## Density, maximum zone-centre phonon frequency without LO shift and minimum optical phonon frequency in crystals of space group P4/mmm that contain oxygen

For 11 crystals of space group P4/mmm that contain oxygen, density, maximum zone-centre phonon frequency without LO shift and minimum optical phonon frequency were calculated with SevenNet-0, using SevenNet. The results are collected below. Unlike the other values, the mean atomic mass comes directly from the formula.

| crystal | density (g/cm³) | max. phonon at Γ, no LO shift (cm⁻¹) | min. optical phonon at Γ (cm⁻¹) | mean atomic mass (u) |
|---|---|---|---|---|
| Mg3ZrHf2O9 | 5.4 | 843 | -239.05 | 44.3 |
| BaZrAl2O6 | 5.8 | 883 | -244.22 | 37.9 |
| ZrTi2Pb3O9 | 7.9 | 728 | -225.85 | 63.5 |
| NaLaHf2O6 | 7.4 | 764 | -64.96 | 61.5 |
| Li2TiWO6 | 4.8 | 842 | -173.72 | 34.2 |
| LaPb2BiO6 | 8.1 | 619 | -180.96 | 85.8 |
| Ba3ZrHf2O9 | 7.4 | 717 | 63.82 | 66.9 |
| Sc2HfPbO6 | 7.4 | 849 | -255.42 | 57.2 |
| AlRuBi2O6 | 8.9 | 664 | -249.20 | 64.2 |
| TiSiPb2O6 | 8.4 | 679 | -288.06 | 58.6 |
| TaFeSn2O6 | 7.3 | 653 | -192.91 | 57.0 |

At 8.9 g/cm³, the density of AlRuBi2O6 is the highest in the table. At 4.8 g/cm³, that of Li2TiWO6 is the lowest. A higher density tends to come with a higher mean atomic mass.

TiSiPb2O6 and Ba3ZrHf2O9 go against this. TiSiPb2O6 has the higher density (8.4 g/cm³ against 7.4 g/cm³), yet its mean atomic mass, 58.6 u, is lower than that of Ba3ZrHf2O9, 66.9 u. The lower density of Ba3ZrHf2O9 comes from the room its atoms take up. Each occupies 15.0 Å³ on average, against 11.6 Å³ in TiSiPb2O6. This more than offsets the heavier atoms of Ba3ZrHf2O9, because density is mean atomic mass over volume per atom. Crystals that contain lead, 4 in number, average 8.0 g/cm³ in density, compared with 6.7 g/cm³ for the rest. Any negative value among the phonon frequencies marks an imaginary mode, which indicates that the structure is not stable in this arrangement.